# Computed gap between filled and empty levels and defect formation energy of point defects in crystals that contain selenium

The following table gives the gap between filled and empty levels and defect formation energy for 6 point defects in crystals that contain selenium. These values come from PBE+D3(BJ) calculations carried out in CP2K 2026.2.

| crystal | crystal structure | defect | gap between filled and empty levels (eV) | defect formation energy (eV) |
|---|---|---|---|---|
| InAgSe2 | P-4m2 | Ag-on-In antisite, cell of 32 atoms | 0.00 | 1.86 |
| BiSbTe2Se | Pm | Se interstitial, cell of 31 atoms | 0.03 | 1.61 |
| Ga4TeSe3 | P3m1 | H interstitial, cell of 33 atoms | 0.00 | 1.73 |
| Ga2InSe3 | P3m1 | Ga vacancy (site 1 of 4), cell of 35 atoms | 0.00 | 2.65 |
| Ga2SeS | P-6m2 | S-on-Se antisite, cell of 72 atoms | 0.92 | -0.44 |
| Sb4Te3Se3 | C2/m | Sb-on-Te antisite (3-fold site), cell of 30 atoms | 0.00 | 0.54 |

The gap between filled and empty levels mostly decreases as the defect formation energy increases. The Se interstitial in BiSbTe2Se departs from this trend. Its defect formation energy is higher than that of the Sb-on-Te antisite in Sb4Te3Se3 (1.61 eV against 0.54 eV), yet its gap between filled and empty levels is larger (0.03 eV against 0.00 eV). The defects carry no charge, and their energies assume exchange of atoms with the pure elements.